**Crystals with the zinc-blende structure, with calculated shortest interatomic distances**

The table listed the shortest interatomic distances of 11 crystals with the zinc-blende structure, calculated with LDA in the unnamed code. The column of mean atomic masses was obtained from the formulas, not from the calculations.

| crystal | mean atomic mass (u) | shortest distance (Å) |
|---|---|---|
| HgTe | 164.09 | 2.79 |
| HgSe | 139.78 | 2.63 |
| InSb | 118.29 | 2.79 |
| HgS | 116.33 | 2.52 |
| CuI | 95.22 | 2.54 |
| InAs | 94.87 | 2.61 |
| InP | 72.90 | 2.52 |
| GaAs | 72.32 | 2.43 |
| ZnSe | 72.18 | 2.41 |
| ZnS | 48.72 | 2.29 |
| SiC | 20.05 | 1.87 |

The shortest interatomic distance increased at every step along HgS 2.52 Å, HgSe 2.63 Å, HgTe 2.79 Å, in which only one element changed, moving down its group. The crystals with the larger shortest interatomic distance generally also had the higher mean atomic mass. Not every crystal followed this tendency. InAs, with a shortest interatomic distance of 2.61 Å, had a larger shortest interatomic distance than HgS (2.52 Å), yet its mean atomic mass of 94.87 u was lower than the 116.33 u of HgS.